**Crystals that contain selenium: elastic constant C12, formation energy and elastic constant C44**

We calculate the elastic constant C12, formation energy and elastic constant C44 of 6 crystals that contain selenium with PBE+D3(BJ), using GPAW, and collect the results below.

| crystal | structure | C12 (GPa) | formation energy (eV/atom) | C44 (GPa) |
|---|---|---|---|---|
| PtTeSe | P3m1 | 59.98 | -0.38 | 47.1 |
| MoTeSe | P6_3mc | 34.19 | -0.47 | 27.2 |
| BiSbSe3 | R3m | 24.49 | -0.33 | 30.6 |
| Bi2Se3 | R-3m | 24.07 | -0.40 | 29.7 |
| InSe | P-6m2 | 22.68 | -0.49 | 11.0 |
| Li2Be2SeC | P4mm | 15.46 | -0.35 | 38.8 |

At -0.33 eV/atom, the formation energy of BiSbSe3 is the highest in the set. InSe has the lowest, -0.49 eV/atom. In general, where the elastic constant C44 is higher, the formation energy is higher too. Compare PtTeSe and BiSbSe3. The elastic constant C44 of PtTeSe is higher, 47.1 GPa against 30.6 GPa, yet its formation energy of -0.38 eV/atom is lower than the -0.33 eV/atom of BiSbSe3.